## Defect formation energy and gap between filled and empty levels in sulfur interstitials

The following table gives defect formation energy and gap between filled and empty levels for 11 sulfur interstitials. Each value is a calculated one. The method is PBEsol, and the program is VASP 6.6.1.

```
crystal	crystal structure	defect	defect formation energy (eV)	gap between filled and empty levels (eV)
ZrSnSe2S2	Cm	S interstitial, cell of 25 atoms	0.0	0.000
Mg3ZnTe2S2	Cmm2	S interstitial, cell of 33 atoms	0.1	1.659
Na2H6SeSO10	P1	S interstitial, cell of 41 atoms	0.3	2.814
Mg6SeS5	P3m1	S interstitial, cell of 37 atoms	1.1	2.229
Cd4Se3S	P3m1	S interstitial, cell of 33 atoms	1.2	0.448
CdHgS2	P3m1	S interstitial, cell of 37 atoms	1.2	0.027
Pb5SeS4	R-3m	S interstitial, cell of 31 atoms	1.3	0.347
CrCuS2	R3m	S interstitial, cell of 29 atoms	1.6	0.154
Hg2TeS	P6_3mc	S interstitial, cell of 33 atoms	1.7	0.000
ZnS	R3m	S interstitial, cell of 31 atoms	3.9	1.288
InGaZnO4	R3m	S interstitial, cell of 29 atoms	4.0	0.680
```

The lowest defect formation energy belongs to the S interstitial in ZrSnSe2S2 (0.0 eV). The highest belongs to the S interstitial in InGaZnO4 (4.0 eV). We find no clear link between the gap between filled and empty levels and the defect formation energy here. A mean defect formation energy of 2.7 eV holds for the 3 crystals that contain zinc. The other crystals have a mean defect formation energy of 1.1 eV. Only neutral defects are considered. The energies are for atoms exchanged with the pure elements.